**The work function and density of states near the Fermi level of selected films with (101) faces that contain boron, as calculated**

This data set lists the work function and density of states near the Fermi level of 8 films with (101) faces that contain boron, all calculated with PBEsol in VASP.

| crystal | crystal structure | film | work function (eV) | DOS within 0.2 eV of the Fermi level (states/eV per atom) |
|---|---|---|---|---|
| YB2C2(101) | P4/mbm | 5.8 Å | 3.51 | 0.340 |
| BaIr2B2(101) | I4/mmm | 7.4 Å | 4.33 | 0.474 |
| Fe2B(101) | I4/mcm | 4.8 Å | 4.45 | 0.830 |
| W2B(101) | I4/mcm | 9.0 Å | 4.45 | 0.567 |
| Co10B3C2(101) | – | 8 Å, C at the surface | 4.63 | 1.183 |
| Co2B(101) | I4/mcm | 8.0 Å | 4.82 | 1.204 |
| Co10B3P2(101) | – | 8 Å, P at the surface | 4.89 | 1.018 |
| Ni2B(101) | I4/mcm | 6.4 Å | 4.98 | 0.650 |

A higher density of states near the Fermi level mostly goes together with a larger work function in this set, with some exceptions. Set against Ni2B(101), Co10B3C2(101) breaks the pattern: with 1.183 states/eV per atom its density of states near the Fermi level is higher than the 0.650 states/eV per atom of Ni2B(101), but with 4.63 eV its work function is smaller than the 4.98 eV of Ni2B(101).